# Computed volume per atom and Young's modulus of crystals that contain germanium

We calculate the volume per atom and Young's modulus of 14 crystals that contain germanium with PET-OMat-S+D3(BJ), using UPET, and collect the results below.

```
crystal       structure  volume per atom (Å³)  Young's modulus (GPa)
GeSnBi4Te8           Cm                  32.5                     45
MgGeAs2          Pna2_1                  24.6                     65
Si2Ge3Sn           Imm2                  23.5                    104
GeSnSe2S2            Pm                  22.6                     47
GeSnSeS3           P3m1                  22.0                     55
Cu2GeCl6            R-3                  21.2                     35
GeSn5C4             I-4                  18.1                    165
Si3GeSn2C4           P1                  14.0                    246
Hf3Si6Ge3N16         P1                  12.3                    193
Hf2GeN4            Imma                  12.2                    245
Ge2SiN4          P2_1/m                  11.8                    228
Si5GeN8              Pm                  10.8                    281
Si5GeN8             I-4                   9.9                    367
SiGe5N8            R-3m                   9.7                    439
```

- At 32.5 Å³, the volume per atom of GeSnBi4Te8 is the largest in the set. SiGe5N8 has the smallest, 9.7 Å³.
- A larger volume per atom usually goes with a lower Young's modulus in this set.
- The trend fails for MgGeAs2 against Cu2GeCl6: MgGeAs2 leads in volume per atom (24.6 Å³ against 21.2 Å³), but its Young's modulus is higher (65 GPa against 35 GPa).
- Si2Ge3Sn also breaks the pattern. It has the larger volume per atom (23.5 Å³ against 22.0 Å³ for GeSnSeS3), yet its Young's modulus is higher (104 GPa against 55 GPa).